Results for point defects in crystals that contain oxygen: change in volume per atom and distance to the site's neighbours

Here we have 17 point defects in crystals that contain oxygen. Their change in volume per atom and distance to the site's neighbours were computed with PBEsol, using the unnamed plane-wave code.

```
crystal   crystal structure                      defect  change in volume (%)  mean distance to neighbours (Å)
AlWO4                  C2/m  Br-doped, cell of 36 atoms                   5.0                            2.350
RuO2                 rutile                    12.5% Cd                   3.5                            2.179
SrCuO2               P4/mmm  Ag-doped, cell of 32 atoms                   1.6                            2.073
Ta2O5                  Pmmn                     2.5% Ge                   1.4                            2.393
TiSiN2O                  Cc  Ge-doped, cell of 30 atoms                   1.4                            1.814
Al2O3                   R3m  Zn-doped, cell of 35 atoms                   1.0                            2.108
LiAlO2             P4_12_12  Ga-doped, cell of 32 atoms                   0.9                            1.843
ScV2AgO7                 C2  Nb-doped, cell of 33 atoms                   0.9                            1.857
Na2MoO4              spinel   W-doped, cell of 28 atoms                   0.2                            1.787
Ca2Nb2O7              Fd-3m  Na-doped, cell of 44 atoms                   0.1                            2.361
NbVO5                    Cm  Sn-doped, cell of 28 atoms                   0.0                            2.041
La2O3                 P-3m1   H-doped, cell of 45 atoms                  -0.1                            2.425
Mg3MnO4                C2/m  Al-doped, cell of 48 atoms                  -0.8                            1.982
Sc9Al3O2              P-3m1                    11.1% Co                  -0.9                            2.999
NiMoO4                 P2/c  Al-doped, cell of 24 atoms                  -1.1                            1.918
WO3                  P6/mmm  Cu-doped, cell of 24 atoms                  -1.1                            1.914
In2CdO4              spinel                      25% Mg                  -3.6                            2.118
```

Of all entries, Br-doped AlWO4 has the largest change in volume per atom, at 5.0 %, and In2CdO4 with 25% Mg the smallest, at -3.6 %. Knowing the distance to the site's neighbours of a crystal here tells you little about its change in volume per atom. Compare Zn-doped Al2O3 and In2CdO4 with 25% Mg: almost equal in distance to the site's neighbours (2.108 Å against 2.118 Å), but well apart in change in volume per atom (1.0 % against -3.6 %).